# Computed change in volume per atom, distance to the site's neighbours and maximum atomic spin moment for a set of point defects in crystals that contain arsenic

The table below collects the calculated change in volume per atom, distance to the site's neighbours and maximum atomic spin moment of 7 point defects in crystals that contain arsenic, obtained with HSE06 in the unnamed code.

| crystal | crystal structure | defect | change in volume (%) | mean distance to neighbours (Å) | max. spin moment of an atom (μB) |
|---|---|---|---|---|---|
| Ga7SbAs3P3 | Imm2 | Fe-doped, cell of 28 atoms | 0.09 | 2.43 | 3.8 |
| Ag3AsS4 | Pmn2_1 | Br-doped, cell of 32 atoms | 1.91 | 2.80 | 0.2 |
| BaNi2As2O8 | R-3 | P-doped, cell of 52 atoms | −0.96 | 1.55 | 1.8 |
| AlAs | zinc blende | Nb-doped, cell of 54 atoms | 0.68 | 2.55 | 1.3 |
| SrPdAs | P6_3/mmc | Co-doped, cell of 24 atoms | −0.65 | 2.35 | 2.2 |
| MgSnAsP | I2_12_12_1 | Ge-doped, cell of 32 atoms | 0.49 | 2.67 | 0.3 |
| InAs | zinc blende | 6.25% Nb | −0.55 | 2.58 | 1.4 |

Broadly, the distance to the site's neighbours and the maximum atomic spin moment move in opposite directions, with some exceptions. For Fe-doped Ga7SbAs3P3, the distance to the site's neighbours of 2.43 Å exceeds the 1.55 Å of P-doped BaNi2As2O8, yet its maximum atomic spin moment is larger, 3.8 μB against 1.8 μB, contrary to the trend. Between P-doped BaNi2As2O8 and Br-doped Ag3AsS4 lies the full spread in distance to the site's neighbours, from 1.55 Å to 2.80 Å.